The table lists 8 crystals that contain antimony with their effective electron mass and formation energy. All values come from PBE+D4 calculations run in CP2K.

```json
[
  {"crystal": "Al2InSb2As", "structure": "P3m1", "electron mass (mₑ)": 0.04, "formation energy (eV/atom)": -0.15},
  {"crystal": "Al3InSb2As2", "structure": "Amm2", "electron mass (mₑ)": 0.08, "formation energy (eV/atom)": -0.19},
  {"crystal": "Al2SbAs", "structure": "P3m1", "electron mass (mₑ)": 0.11, "formation energy (eV/atom)": -0.22},
  {"crystal": "Al3GaSb2AsP", "structure": "Pm", "electron mass (mₑ)": 0.17, "formation energy (eV/atom)": -0.24},
  {"crystal": "InSbSe3", "structure": "R3m", "electron mass (mₑ)": 0.19, "formation energy (eV/atom)": -0.39},
  {"crystal": "Al6Sb3AsP2", "structure": "Pmm2", "electron mass (mₑ)": 0.27, "formation energy (eV/atom)": -0.27},
  {"crystal": "Al3SbAsP", "structure": "Cm", "electron mass (mₑ)": 0.33, "formation energy (eV/atom)": -0.34},
  {"crystal": "Al4Sb2AsP", "structure": "Pm", "electron mass (mₑ)": 0.34, "formation energy (eV/atom)": -0.28}
]
```

Now compare the effective electron mass with the formation energy. Crystals whose effective electron mass is larger mostly have a lower formation energy. This is a tendency, not a strict rule. Compare Al4Sb2AsP with InSbSe3. The effective electron mass is 0.34 mₑ for Al4Sb2AsP and 0.19 mₑ for InSbSe3. The formation energy is -0.28 eV/atom for Al4Sb2AsP and -0.39 eV/atom for InSbSe3. So here the trend breaks, since the formation energy of Al4Sb2AsP is higher.